### Computed maximum atomic spin moment and distance to the site's neighbours, point defects in crystals that contain iron

The data set covers 7 point defects in crystals that contain iron. Their maximum atomic spin moment and distance to the site's neighbours are computed values, from r2SCAN calculations run in VASP.

```
crystal     crystal structure                      defect  max. spin moment of an atom (μB)  mean distance to neighbours (Å)
Na4FeO4                   P-1                    6.25% Mg                              3.92                           2.0955
GaFe3                   Fm-3m                    12.5% Sn                              2.69                           2.6004
FeI2                        –               25% Ga, sheet                              3.45                           2.8739
MnFeCo3Ni3               P4mm                    16.7% Pd                              3.55                           2.5535
Fe                        fcc                    12.5% Co                              2.85                           2.5623
FeBO3                    R-3c                    12.5% Si                              4.18                           1.6751
BiFeO3                    R3c  Mn-doped, cell of 30 atoms                              3.97                           2.0141
```

There is a broad tendency for a larger maximum atomic spin moment to go with a smaller distance to the site's neighbours. One counter-example is FeI2 with 25% Ga, whose maximum atomic spin moment of 3.45 μB is larger than the 2.69 μB of GaFe3 with 12.5% Sn. Even so, its distance to the site's neighbours is larger, at 2.8739 Å compared with 2.6004 Å.